### Distance to the site's neighbours and substitution energy computed for a set of indium-doped crystals

This table holds the distance to the site's neighbours and substitution energy for 8 indium-doped crystals. None of it is measured: the numbers were computed with PBEsol, using the unnamed code.

| crystal | crystal structure | defect | mean distance to neighbours (Å) | substitution energy (eV) |
|---|---|---|---|---|
| Zn3Pt3Ge2 | Pm | In-doped, cell of 32 atoms | 2.735 | 0.02 |
| Zn2CdO3 | Imm2 | In-doped, cell of 30 atoms | 2.083 | 0.07 |
| Cd2TeS | P3m1 | In-doped, +3% biaxial strain in the (0001) plane, cell of 36 atoms | 2.748 | 0.43 |
| Ir5Sn7 | I4mm | In-doped, cell of 36 atoms | 2.772 | 0.43 |
| Al3Cu | P4/mmm | In-doped, cell of 32 atoms | 2.930 | 0.65 |
| Cd4Te3Se | Pm | In-doped, cell of 32 atoms | 2.836 | 0.75 |
| Al5NiCu | R3m | In-doped, cell of 28 atoms | 2.874 | 0.84 |
| NbBr2O | – | In-doped, sheet, cell of 32 atoms | 2.078 | 2.56 |

No crystal in the table has a distance to the site's neighbours above that of In-doped Al3Cu (2.930 Å) or below that of In-doped NbBr2O (2.078 Å). Plotting the distance to the site's neighbours against the substitution energy for this set gives no clear pattern.

The defect energies refer to neutral defects, with atoms exchanged with the pure elements.